For this report I calculated the change in volume per atom, maximum atomic spin moment and distance to the site's neighbours of 15 point defects in crystals that contain manganese, using PBEsol in the unnamed plane-wave code, and the results are gathered in the table below.

| crystal | crystal structure | defect | change in volume (%) | max. spin moment of an atom (μB) | mean distance to neighbours (Å) |
|---|---|---|---|---|---|
| Mn6AlCuC2 | P4/mmm | Fe-doped, cell of 40 atoms | -0.288 | 2.2 | 1.866 |
| V2Mn2O7 | C2/m | P-doped, cell of 33 atoms | 1.957 | 3.7 | 2.275 |
| MnPt5P | P4/mmm | Ag-doped, cell of 28 atoms | 0.524 | 4.0 | 2.545 |
| MnAlGe | P4/nmm | 25% Sn | 4.306 | 1.7 | 2.690 |
| MnNi3O4 | P2/m | Al-doped, cell of 32 atoms | -0.760 | 3.8 | 1.931 |
| MnNi | CsCl type | Fe-doped, cell of 32 atoms | -0.487 | 3.4 | 2.461 |
| MnNiF4 | Cmmm | Ga-doped, cell of 24 atoms | 2.335 | 4.1 | 1.913 |
| MnCrO4 | Cmmm | Cl-doped, cell of 24 atoms | 4.783 | 2.1 | 2.204 |
| Mn3Al10 | P6_3/mmc | Co-doped, cell of 26 atoms | -0.248 | 1.1 | 2.594 |
| MnCo7 | R-3m | Cu-doped, cell of 32 atoms | 0.195 | 2.7 | 2.434 |
| SmMn2Si2 | I4/mmm | 10% Mo, −3% biaxial strain in the (001) plane | 1.123 | 5.3 | 2.464 |
| MnAl | P4/mmm | 25% Ga | -0.060 | 2.3 | 2.627 |
| MnZnO3 | R32 | Pr-doped, cell of 40 atoms | 3.778 | 2.3 | 2.207 |
| MnTe | Cmcm | S-doped, cell of 32 atoms | -1.236 | 3.7 | 2.424 |
| MnPt7 | Fm-3m | Mg-doped, cell of 32 atoms | 0.294 | 4.0 | 2.776 |

Knowing the distance to the site's neighbours of a crystal in this table does not say much about its maximum atomic spin moment.